Listed: formation energy, Young's modulus and bulk modulus of 16 crystals that contain silicon, computed with MACE-MPA-0 in MACE.

```
crystal             formation energy (eV/atom)  Young's modulus (GPa)  bulk modulus (GPa)
Si7C5 (P3m1)                             0.091                 225.93               137.5
SiGe (Pmm2)                              0.017                 110.25                77.6
Ni2Si5 (P4/mmm)                         -0.131                 142.32               127.8
Si4GeC5 (P3m1)                          -0.132                 359.78               205.9
ZnBeSi2As4 (I-42m)                      -0.190                  95.75                76.2
Fe4Si3Sn (R3)                           -0.219                 212.11               151.7
SrSi2 (P6/mmm)                          -0.324                  45.98                48.8
LaCrSi (P4/nmm)                         -0.355                  44.76                54.6
NiPtRuSi6 (Imm2)                        -0.393                  66.22               154.0
Ni2Ru2Si3Ge (Pm)                        -0.489                 221.35               161.0
Pd3PtSi2Ge2 (Pm)                        -0.522                 133.18               131.5
ZrSi3GeSnN8 (Pm)                        -0.601                 112.41               110.1
Pd4SiGe (P-6)                           -0.620                 135.43               162.4
LiCdAgSiS4 (I-4)                        -0.717                  46.18                44.7
ZrTiSi2 (Pmc2_1)                        -0.825                 238.37               150.4
Zr2Nb3Si2N3 (Cm)                        -0.893                 153.49               170.0
```

Of all entries, Si4GeC5 has the highest Young's modulus (359.78 GPa) and LaCrSi the lowest (44.76 GPa). A higher Young's modulus mostly goes with a higher bulk modulus here. Against this trend, the bulk modulus of Si7C5 (137.5 GPa) is lower than that of Pd4SiGe (162.4 GPa), even though the Young's modulus of Si7C5 (225.93 GPa) is higher than that of Pd4SiGe (135.43 GPa).